Densities of states near the Fermi level in a set of crystals that contain nitrogen

This entry holds the densities of states near the Fermi level of 16 crystals that contain nitrogen, as calculated with LDA in PySCF. The structures used here come from earlier relaxations with PBE. The mean atomic mass is fixed by the formula and is not an output of the calculations.

\begin{tabular}{lrrr}
\hline
crystal & structure & DOS within 0.2 eV of the Fermi level (states/eV per atom) & mean atomic mass (u) \\
\hline
TmN & rock salt & 3.8 & 91 \\
VN & rock salt & 0.8 & 32 \\
K2NCl & P-6m2 & 0.7 & 32 \\
TiNbN2 & P-6m2 & 0.6 & 42 \\
TiNbN2 & P4/mmm & 0.5 & 42 \\
NbN & rock salt & 0.5 & 53 \\
TaN & rock salt & 0.4 & 97 \\
AlGaSbN & Pmm2 & 0.3 & 58 \\
TaN & NiAs type & 0.3 & 97 \\
Ga2In2SbN3 & Amm2 & 0.2 & 67 \\
TaN & wurtzite & 0.2 & 97 \\
AlGaAsN & Pmm2 & 0.2 & 46 \\
Li2NCl & P-6m2 & 0.1 & 16 \\
NbN & WC type & 0.1 & 53 \\
Ga2PN & P3m1 & 0.1 & 46 \\
AlGaAsN & Pmc2\_1 & 0.0 & 46 \\
\hline
\end{tabular}

In this table I see no clear relation between density of states near the Fermi level and mean atomic mass. The density of states near the Fermi level is highest for TmN, with 3.8 states/eV per atom, and lowest for AlGaAsN (Pmc2_1), with 0.0 states/eV per atom.

Whether all of these crystals can be made is not something these calculations can tell. Some exist only on paper.